## Computed elastic constant C33, mean nearest-neighbour distance, elastic constant C11 and elastic constant C12 for crystals of space group P3m1

The table collects the calculated elastic constant C33, mean nearest-neighbour distance, elastic constant C11 and elastic constant C12 of 14 crystals of space group P3m1, obtained with MACE-MPA-0 as implemented in MACE 0.3.16.

<table>
<tr><th>crystal</th><th>C33 (GPa)</th><th>mean nearest-neighbour distance (Å)</th><th>C11 (GPa)</th><th>C12 (GPa)</th></tr>
<tr><td>ZrTiNbN3</td><td>371.7</td><td>2.1927</td><td>411.64</td><td>180.19</td></tr>
<tr><td>HfTiN2</td><td>427.4</td><td>2.1856</td><td>455.35</td><td>164.03</td></tr>
<tr><td>CoNi2Pd</td><td>324.9</td><td>2.5034</td><td>325.45</td><td>162.76</td></tr>
<tr><td>PdPtSi</td><td>165.5</td><td>2.4513</td><td>257.79</td><td>149.37</td></tr>
<tr><td>CoNiRuSi6</td><td>251.2</td><td>2.3386</td><td>210.25</td><td>138.35</td></tr>
<tr><td>AlGaInN3</td><td>324.6</td><td>1.9550</td><td>292.00</td><td>98.40</td></tr>
<tr><td>TaRuCN</td><td>211.8</td><td>2.0892</td><td>214.71</td><td>67.11</td></tr>
<tr><td>Al3In3AsP5</td><td>144.2</td><td>2.4632</td><td>124.05</td><td>60.35</td></tr>
<tr><td>In4Co3Au</td><td>128.6</td><td>2.6224</td><td>56.40</td><td>59.81</td></tr>
<tr><td>AlTlAsP</td><td>106.9</td><td>2.4672</td><td>98.72</td><td>50.19</td></tr>
<tr><td>Si3Sn5</td><td>91.6</td><td>2.6080</td><td>73.50</td><td>42.70</td></tr>
<tr><td>Ga2InBSb4</td><td>109.4</td><td>2.5624</td><td>78.66</td><td>36.46</td></tr>
<tr><td>Ca2CdHgS4</td><td>57.6</td><td>2.6373</td><td>55.63</td><td>35.35</td></tr>
<tr><td>HgPbS2</td><td>38.9</td><td>2.6774</td><td>44.07</td><td>23.02</td></tr>
</table>

The largest mean nearest-neighbour distance in the table is found for HgPbS2 (2.6774 Å), and the smallest mean nearest-neighbour distance for AlGaInN3 (1.9550 Å). In most cases, the elastic constant C11 is lower where the mean nearest-neighbour distance is larger. One deviation is seen for CoNi2Pd compared with CoNiRuSi6: the mean nearest-neighbour distance is larger for CoNi2Pd (2.5034 Å) than for CoNiRuSi6 (2.3386 Å), whereas the elastic constant C11 of CoNi2Pd (325.45 GPa) is higher than that of CoNiRuSi6 (210.25 GPa).